For 9 films with (10-10) faces, the band gap and electron affinity were calculated with PBE in VASP 6.6.1. The results are listed in the table below.

| crystal | crystal structure | film | band gap (eV) | electron affinity (eV) |
|---|---|---|---|---|
| CdTe(10-10) | P3_221 | 13.3 Å | 1.05 | 3.5 |
| GaSb(10-10) | wurtzite | 11.4 Å | 0.40 | 4.1 |
| InSb(10-10) | wurtzite | 4.1 Å | 1.08 | 3.7 |
| MgO(10-10) | wurtzite | 11.5 Å | 2.78 | 2.6 |
| BP(10-10) | wurtzite | 11.1 Å | 0.56 | 4.5 |
| AlN(10-10) | – | 14 Å, Al at the surface | 2.68 | 2.9 |
| LiCl(10-10) | wurtzite | 3.4 Å | 6.00 | 1.6 |
| GaN(10-10) | – | 11 Å, Ga at the surface | 1.46 | 4.2 |
| Si(10-10) | R-3 | 6.1 Å, H-capped | 1.47 | 3.6 |

Sorted by electron affinity, the crystals fall roughly into the reverse order by band gap. A larger electron affinity usually comes with a smaller band gap. GaN(10-10) and CdTe(10-10) run against this tendency. Although the electron affinity of GaN(10-10) is larger, 4.2 eV as against 3.5 eV, its band gap (1.46 eV) is larger than that of CdTe(10-10) (1.05 eV). The band gap ranges from 0.40 eV for GaSb(10-10) to 6.00 eV for LiCl(10-10).